# Table of mean nearest-neighbour distance and density for crystals of two elements

Using MACE 0.3.16 with MACE-MPA-0, mean nearest-neighbour distance and density were calculated for 13 crystals of two elements. The table gives the results. Mean atomic mass follows from the chemical formula alone and is given for comparison.

| crystal | structure | mean nearest-neighbour distance (Å) | density (g/cm³) | mean atomic mass (u) |
|---|---|---|---|---|
| BaPb5 | P6/mmm | 3.3405 | 9.583 | 195.6 |
| Au5Sn | C2 | 2.9574 | 16.067 | 183.9 |
| PtSb | NiAs type | 2.7919 | 12.254 | 158.4 |
| W4Mo3 | C2/m | 2.7382 | 15.275 | 146.2 |
| ZrHf | WC type | 3.1601 | 9.748 | 134.9 |
| HfGe3 | I4/mmm | 2.7365 | 8.857 | 99.1 |
| TiSe2 | I4_1/amd | 2.5444 | 4.917 | 68.6 |
| Co2Cu | I4/mcm | 2.2519 | 8.355 | 60.5 |
| Si7Sn3 | R3m | 2.4776 | 3.721 | 55.3 |
| SnF2 | rutile | 2.4117 | 4.325 | 52.2 |
| CdF2 | fluorite | 2.3785 | 6.028 | 50.1 |
| Y2O3 | P2_1/m | 2.2718 | 5.324 | 45.2 |
| K2O | antifluorite | 2.8196 | 2.266 | 31.4 |

The density ranges from 2.266 g/cm³ for K2O to 16.067 g/cm³ for Au5Sn. Broadly, where the density is higher, the mean atomic mass is higher too. Not every pair fits. W4Mo3 has 15.275 g/cm³ for the density and BaPb5 has 9.583 g/cm³, but the mean atomic mass of W4Mo3 (146.2 u) is lower than that of BaPb5 (195.6 u). BaPb5 is less dense than W4Mo3 although its atoms are heavier. They take up more room: 33.88 Å³ per atom against 15.89 Å³. Since density is mean atomic mass over volume per atom, that accounts for it.